## Calculated shear modulus, bulk modulus and mean nearest-neighbour distance for crystals that contain titanium

GFN1-xTB calculations in tblite supply the shear modulus, bulk modulus and mean nearest-neighbour distance for the 9 crystals that contain titanium of this table.

```
crystal	shear modulus (GPa)	bulk modulus (GPa)	mean nearest-neighbour distance (Å)
HfTi3C4 (C2/m)	130	227	2.110
HfTiV2C2N2 (P4/mmm)	117	230	1.950
Ti3CN2 (P-3m1)	113	245	2.089
Ti6CN5 (P2/m)	109	241	2.084
Ti8C3N (C222)	73	207	2.093
Ti7MoN8 (P2/m)	70	193	2.045
HfTi3S8 (P-4m2)	28	90	2.472
TiMoS4 (Pm)	18	50	2.412
ZrTi2MoS8 (C2/m)	14	27	2.412
```

The largest mean nearest-neighbour distance is found for HfTi3S8 and the smallest for HfTiV2C2N2, with 2.472 Å and 1.950 Å. Where the bulk modulus is higher, the mean nearest-neighbour distance is usually smaller.

Compared with Ti7MoN8, HfTi3C4 has the higher bulk modulus (227 GPa against 193 GPa) and still the larger mean nearest-neighbour distance (2.110 Å against 2.045 Å). The tendency also fails for Ti3CN2 compared with HfTiV2C2N2. Although Ti3CN2 has a higher bulk modulus, 245 GPa against 230 GPa, its mean nearest-neighbour distance is larger: 2.089 Å against 1.950 Å.